Using VASP 6.6.1 at the PBE level, we calculated the electron affinity, surface energy and mean nearest-neighbour distance of 21 films that contain zinc. The results are tabulated below.

| crystal | crystal structure | film | electron affinity (eV) | surface energy (J/m²) | mean nearest-neighbour distance (Å) |
|---|---|---|---|---|---|
| ZnBe3O4(010) | Amm2 | 6.8 Å | 3.885 | 2.7 | 1.54 |
| ZnSiN2(11-20) | R-3m | 7.1 Å | 4.381 | 2.0 | 1.91 |
| MgZn3O4(010) | Amm2 | 11.9 Å | 5.797 | 2.5 | 1.93 |
| MgZnO2(100) | Pmn2_1 | 9.9 Å | 3.692 | 1.1 | 1.95 |
| MgZn2CdO4(010) | Cm | 6.8 Å | 4.426 | 0.9 | 1.96 |
| MgZnCdO3(11-20) | P3m1 | 6.7 Å | 4.233 | 0.8 | 1.96 |
| ZnBi2O6(001) | P4_2/mnm | 5.0 Å | 6.237 | 1.4 | 1.99 |
| CaZnF4(001) | I4_1/a | 8.4 Å | 3.313 | 0.4 | 2.01 |
| LiZnN(110) | half-Heusler | 10.4 Å | 3.203 | 1.0 | 2.07 |
| Mg2ZnO3(100) | C2/m | 12.8 Å | 2.742 | 0.7 | 2.12 |
| ZnBeSe2(11-20) | P3m1 | 5.8 Å | 3.592 | 0.3 | 2.25 |
| ZnSiP2(110) | I-42d | 17.2 Å | 4.604 | 0.8 | 2.28 |
| Zn3Cd2S5(11-20) | R3m | 7.9 Å | 4.053 | 0.3 | 2.36 |
| Zn2Cd2HgS5(11-20) | R3m | 8.1 Å | 4.430 | 0.3 | 2.41 |
| Zn5Te2Se2S(11-20) | R3m | 8.3 Å | 3.769 | 0.2 | 2.44 |
| Zn4CdSe5(100) | I-4m2 | 6.2 Å | 3.951 | 0.3 | 2.47 |
| Zn2TeSe(11-20) | P3m1 | 6.3 Å | 3.599 | 0.2 | 2.48 |
| ZnTe(110) | zinc blende | 6.6 Å | 3.557 | 0.3 | 2.63 |
| ZnCdTe2(11-20) | P3m1 | 9.0 Å | 3.702 | 0.1 | 2.68 |
| HgZnTe2(11-20) | R3m | 11.3 Å | 4.263 | 0.1 | 2.70 |
| CaZn2Sb2(10-11) | P-3m1 | 6.9 Å | 3.704 | 0.3 | 2.75 |

In terms of mean nearest-neighbour distance, the extremes are CaZn2Sb2(10-11) (2.75 Å) and ZnBe3O4(010) (1.54 Å). Crystals with a larger mean nearest-neighbour distance generally have a lower surface energy, although the trend is not without exceptions. The tendency does not hold for CaZn2Sb2(10-11) and Zn5Te2Se2S(11-20). The mean nearest-neighbour distance is 2.75 Å for CaZn2Sb2(10-11) and 2.44 Å for Zn5Te2Se2S(11-20), while the surface energy is 0.3 J/m² and 0.2 J/m² respectively, so the surface energy of CaZn2Sb2(10-11) is higher. For MgZn3O4(010), the mean nearest-neighbour distance is 1.93 Å and the surface energy 2.5 J/m². For MgZnO2(100), the figures are 1.95 Å and 1.1 J/m², so a similar mean nearest-neighbour distance comes with a clearly different surface energy.